Films that contain tantalum compared by work function and density of states near the Fermi level

For 10 films that contain tantalum we calculated the work function and density of states near the Fermi level with PBE, running GPAW 26.7.0, and the results are summarised below.

```
crystal,crystal structure,film,work function (eV),DOS within 0.2 eV of the Fermi level (states/eV per atom)
HfTaNbC3(001),–,"10 Å, Nb at the surface",4.141,0.36
TaMoN2(11-20),P6_3/mmc,5.8 Å,3.869,0.41
Ta3Nb2N5(10-10),–,"8 Å, Nb at the surface",4.013,0.42
Ta2MoN3(11-20),–,"9 Å, Mo at the surface",4.442,0.54
TaNbWSi6(001),–,"13 Å, Nb at the surface",3.952,0.54
Ta5Ge2As3(100),–,"9 Å, Ge at the surface",4.626,0.65
TaNbSi(11-20),–,"8 Å, Si at the surface",4.183,0.82
Ta2Mo(001),Fmmm,20.4 Å,4.689,0.96
TaCo3(111),Cu3Au type,8.4 Å,4.879,1.64
Ti2Ta(111),–,"14 Å, Ta at the surface",4.952,1.66
```

The largest work function belongs to Ti2Ta(111) (4.952 eV), the smallest work function to TaMoN2(11-20) (3.869 eV). Crystals with a higher density of states near the Fermi level tend to have a larger work function as well. Not every pair fits. TaNbWSi6(001) has a density of states near the Fermi level of 0.54 states/eV per atom and HfTaNbC3(001) one of 0.36 states/eV per atom, yet the work function of TaNbWSi6(001) (3.952 eV) is smaller than that of HfTaNbC3(001) (4.141 eV). Splitting the table, the 4 crystals that contain niobium give a mean work function of 4.072 eV, the remainder 4.576 eV.